## Density, minimum optical phonon frequency and maximum zone-centre phonon frequency without LO shift for a set of crystals of space group P4/mmm that contain platinum

We report here the density, minimum optical phonon frequency and maximum zone-centre phonon frequency without LO shift of 13 crystals of space group P4/mmm that contain platinum, each calculated with PBE in VASP.

```
crystal     density (g/cm³)  min. optical phonon at Γ (cm⁻¹)  max. phonon at Γ, no LO shift (cm⁻¹)
ZnPt6Sn              17.644                               50                                   179
Zn2PdPt              12.337                              101                                   189
PdPt                 16.267                              140                                   200
NiPt2Ru              16.250                              108                                   209
FePt                 14.897                              156                                   226
NiPt                 15.728                              171                                   230
Fe3Pd2Pt             11.465                               69                                   242
Fe2Co2NiPt           10.964                              100                                   277
K2PtCl4               3.192                               68                                   317
Al2Pt                 7.734                              131                                   323
Al4CuPt               5.925                               72                                   332
LiZnPt2              13.984                               94                                   442
Be2PtRu              11.750                              110                                   481
```

Among the crystals listed, the highest density is found for ZnPt6Sn, at 17.644 g/cm³, while K2PtCl4 has the lowest, at 3.192 g/cm³. A higher density mostly goes together with a lower maximum zone-centre phonon frequency without LO shift. For LiZnPt2 and Fe2Co2NiPt, the trend does not hold: the density is 13.984 g/cm³ for LiZnPt2 and 10.964 g/cm³ for Fe2Co2NiPt, whereas the maximum zone-centre phonon frequency without LO shift is 442 cm⁻¹ and 277 cm⁻¹, respectively, so the maximum zone-centre phonon frequency without LO shift of LiZnPt2 is higher.

Volumes obtained with PBE are usually slightly larger than measured ones, so the densities come out slightly too low.